In this section we look at 13 crystals of space group P2_1, whose mean nearest-neighbour distance, lattice parameter b and band gap were calculated with LDA in CP2K 2026.2 and are given in the table below. With LDA, the calculated band gaps are usually smaller than those obtained in measurements.

| crystal | mean nearest-neighbour distance (Å) | b (Å) | band gap (eV) |
|---|---|---|---|
| Mg2SiGeN4 | 1.838 | 5.05 | 3.7 |
| Zn2SiGeN4 | 1.825 | 5.06 | 3.1 |
| ZnTeH4N2 | 1.356 | 6.74 | 2.5 |
| ScGaInN3 | 1.998 | 5.34 | 2.2 |
| AlGaInN3 | 1.930 | 5.25 | 1.8 |
| SiGe5 | 2.422 | 5.81 | 0.7 |
| Ge5Sn | 2.476 | 6.02 | 0.3 |
| MnGaFeAs | 2.340 | 4.60 | 0.0 |
| CoNiSi2 | 2.300 | 4.38 | 0.0 |
| InNi2Sb | 2.497 | 5.10 | 0.0 |
| Co2SiGe | 2.297 | 4.43 | 0.0 |
| FeNiSi2 | 2.272 | 4.39 | 0.0 |
| Si3GeC2 | 1.967 | 5.50 | 0.0 |

In most cases, a crystal with a larger band gap has a smaller mean nearest-neighbour distance, though this should be read as a tendency rather than a strict rule. Looking closely, SiGe5 and Si3GeC2 do not fit the pattern. The band gap is 0.7 eV for SiGe5 and 0.0 eV for Si3GeC2, while the mean nearest-neighbour distance is 2.422 Å for SiGe5 and 1.967 Å for Si3GeC2, so the mean nearest-neighbour distance of SiGe5 is larger. The crystals Ge5Sn and Co2SiGe also go against the tendency. With 0.3 eV against 0.0 eV, Ge5Sn has the larger band gap of the two, but its mean nearest-neighbour distance (2.476 Å) is larger than the 2.297 Å of Co2SiGe.